# Calculated mean nearest-neighbour distance and maximum zone-centre phonon frequency without LO shift of crystals of the CsCl type

For 12 crystals of the CsCl type, the mean nearest-neighbour distance and maximum zone-centre phonon frequency without LO shift below were computed with SevenNet-l3i5 using SevenNet. The mean atomic mass is not a calculated result but follows from the formula.

```
crystal  mean atomic mass (u)  mean nearest-neighbour distance (Å)  max. phonon at Γ, no LO shift (cm⁻¹)
AlRh                     64.9                                2.603                                250.67
VMn                      52.9                                2.490                                233.40
YMg                      56.6                                3.294                                180.38
ZnAu                    131.2                                2.765                                125.17
AuMo                    146.5                                2.819                                149.51
FePt                    125.5                                2.654                                208.46
MnNi                     56.8                                2.527                                222.67
LuAu                    186.0                                3.060                                 69.39
MgAg                     66.1                                2.889                                181.02
AlFe                     41.4                                2.486                                337.95
NiMo                     77.3                                2.599                                166.19
NbMo                     94.4                                2.809                                169.59
```

The mean nearest-neighbour distance ranges from 2.486 Å for AlFe to 3.294 Å for YMg. Where the maximum zone-centre phonon frequency without LO shift is higher, the mean nearest-neighbour distance tends to be smaller. The trend fails for YMg against ZnAu. With the higher maximum zone-centre phonon frequency without LO shift (180.38 cm⁻¹ against 125.17 cm⁻¹), YMg has the larger mean nearest-neighbour distance (3.294 Å against 2.765 Å).